Table of maximum atomic spin moment and band gap on the k-point mesh for a set of crystals that contain potassium

For this screening we calculated the maximum atomic spin moment and band gap on the k-point mesh of 15 crystals that contain potassium using r2SCAN as implemented in VASP, and the results are collected in the table. The crystal structures were relaxed beforehand with PBE+U. Zero stands for any gap under 0.1 eV.

```
crystal    structure  max. spin moment of an atom (μB)  gap on the k-point mesh (eV)
KHf2MnF11        P-1                               4.7                          4.64
KMnF3           Imma                               4.6                          3.51
K2MgNiF6      P4/mmm                               1.7                          3.35
K3ZnNi2F9   P6_3/mmc                               1.8                          3.16
KInCoF6         Imma                               2.8                          1.65
K3MnPdO4        Cmcm                               3.6                          1.37
K6NiPbO5         P-1                               1.5                          1.34
KCoAsO4          R-3                               2.7                          1.29
K6Ni2O5         C2/m                               1.4                          1.19
Rb2KNiF6         P-1                               2.2                          1.09
K2FeSe2O6       R-3m                               3.6                          1.01
K6V6NiO14        R-3                               1.6                          0.15
KCr11O17         R3m                               3.4                          0.00
K2MnCoF7        Imma                               4.4                          0.00
K3Li2VF9        Amm2                               1.6                          0.00
```

We see no clear connection between the band gap on the k-point mesh and the maximum atomic spin moment across these crystals. Of all the crystals, 8 contain fluorine. Their mean band gap on the k-point mesh is 2.17 eV, against 0.91 eV for the remaining ones.